Volume per atom, formation energy and density of states near the Fermi level for a set of crystals of three elements

The volume per atom, formation energy and density of states near the Fermi level in this table were calculated for 16 crystals of three elements with LDA. The calculations were run in SIESTA 5.4.2. The mean atomic mass is included for comparison. It follows from the formula and was not calculated.

\begin{tabular}{lrrrrr}
\hline
crystal & structure & volume per atom (Å³) & formation energy (eV/atom) & DOS within 0.2 eV of the Fermi level (states/eV per atom) & mean atomic mass (u) \\
\hline
NiCuRu & P3m1 & 11.602 & 0.19 & 1.1 & 74.44 \\
Co3Pt2Re3 & P-6m2 & 12.861 & -0.04 & 1.0 & 140.70 \\
Ti2CuRu & P2\_1/m & 13.941 & -0.21 & 0.8 & 65.09 \\
TaNbRu2 & P4/mmm & 15.321 & -0.26 & 0.8 & 119.00 \\
V6PN2 & P312 & 11.321 & -0.97 & 0.7 & 40.52 \\
VMo3N4 & P2/m & 9.349 & -1.25 & 0.5 & 49.35 \\
CoNiGe2 & P2\_1 & 12.034 & -0.24 & 0.5 & 65.72 \\
ZrSnTe4 & P2/m & 29.711 & -0.47 & 0.5 & 120.06 \\
VCu4O4 & I-4 & 10.611 & -1.24 & 0.5 & 41.01 \\
NbMo3N4 & P2/m & 9.868 & -1.24 & 0.5 & 54.60 \\
Zn2HgSe3 & Immm & 19.798 & -0.31 & 0.3 & 94.71 \\
Hf2BO & R-3m & 12.305 & -1.86 & 0.3 & 95.95 \\
WMoO4 & Cmmm & 10.704 & -2.39 & 0.3 & 57.30 \\
Pt4SiGe & P4/mmm & 15.745 & -0.50 & 0.3 & 146.84 \\
LiGa2Pt & Heusler & 13.843 & -0.65 & 0.2 & 85.37 \\
Ta2NbN3 & P-6m2 & 10.472 & -1.80 & 0.1 & 82.80 \\
\hline
\end{tabular}

At 29.711 Å³, the volume per atom of ZrSnTe4 is the largest listed here. The smallest value, 9.349 Å³, is that of VMo3N4. The mean atomic mass and the volume per atom tend to rise together: a higher mean atomic mass usually comes with a larger volume per atom. Co3Pt2Re3 goes against this trend. Its mean atomic mass is higher than that of Zn2HgSe3, 140.70 u against 94.71 u. Yet its volume per atom is smaller, 12.861 Å³ against 19.798 Å³. Averaged over the 4 crystals that contain nitrogen, the volume per atom is 10.252 Å³, compared with 14.873 Å³ for the rest. Although their mean atomic masses are close (119.00 u for TaNbRu2, 120.06 u for ZrSnTe4), the volumes per atom of TaNbRu2 and ZrSnTe4 differ clearly: 15.321 Å³ against 29.711 Å³. With LDA, calculated volumes are usually slightly too small, and the densities correspondingly slightly too high.